## Band gap and lattice parameter a of crystals of space group I4/mcm that contain selenium

PBE calculations in VASP gave the band gap and lattice parameter a listed here for 7 crystals of space group I4/mcm that contain selenium. Mean atomic mass comes from the formula, not from the calculations.

```
crystal	band gap (eV)	a (Å)	mean atomic mass (u)
CaMnSe3	0.00	6.31	66.39
CaOsSe3	0.00	6.34	93.44
ZnSnSe2	0.00	7.20	85.51
MgPbSe2	0.17	7.58	97.36
GaTlSe2	0.57	8.22	108.01
TlSe	0.20	8.25	141.68
InTlSe2	0.75	8.27	119.29
```

Broadly, band gap and lattice parameter a rise together, so a larger band gap usually means a larger lattice parameter a. The trend fails for GaTlSe2 against TlSe. With the larger band gap (0.57 eV against 0.20 eV), GaTlSe2 has the smaller lattice parameter a (8.22 Å against 8.25 Å).